This table holds calculated band gap, effective hole mass and volume per atom for 13 crystals that contain cadmium. The method was PBEsol, run in VASP.

```
crystal	structure	band gap (eV)	hole mass (mₑ)	volume per atom (Å³)
MnCrCdO4	C2/c	0.6	2.1	11.415
Mg2Zn4CdSnO8	P1	0.9	1.7	12.985
ZrCdO3	R32	2.4	1.5	13.222
ZnCd5W2N8	P1	1.3	1.3	14.597
CdSnPbS3	P3m1	0.3	0.4	23.007
MgZn2CdSe2S2	Cm	1.6	0.4	23.022
ScCdSbS4	I-4	0.9	0.9	26.532
Mg3Cd3Se5S	P3m1	1.2	0.4	26.590
Cd6Te2SeS3	Cm	0.5	0.2	28.264
Cd6Te2SeS3	Pmm2	0.5	0.2	28.282
MnCdTe2	Cm	0.9	0.5	31.713
MgZnCd2Te4	I-4	1.2	0.2	32.323
Mg3CdTe4	P-43m	1.8	0.3	33.591
```

Crystals with a larger volume per atom tend to have a smaller effective hole mass. The rule is not strict. Compare ScCdSbS4 and CdSnPbS3. ScCdSbS4 has the larger volume per atom, 26.532 Å³ against 23.007 Å³. But its effective hole mass, 0.9 mₑ, is larger than the 0.4 mₑ of CdSnPbS3. Of all the crystals here, Mg3CdTe4 has the largest volume per atom: 33.591 Å³. At the other end sits MnCrCdO4, with 11.415 Å³. Split the table in two. The 3 crystals that contain oxygen have a mean volume per atom of 12.541 Å³. The others have a mean of 26.792 Å³.

Bear in mind that some of these crystals exist only on paper. Calculations of this kind cannot show which ones can be made.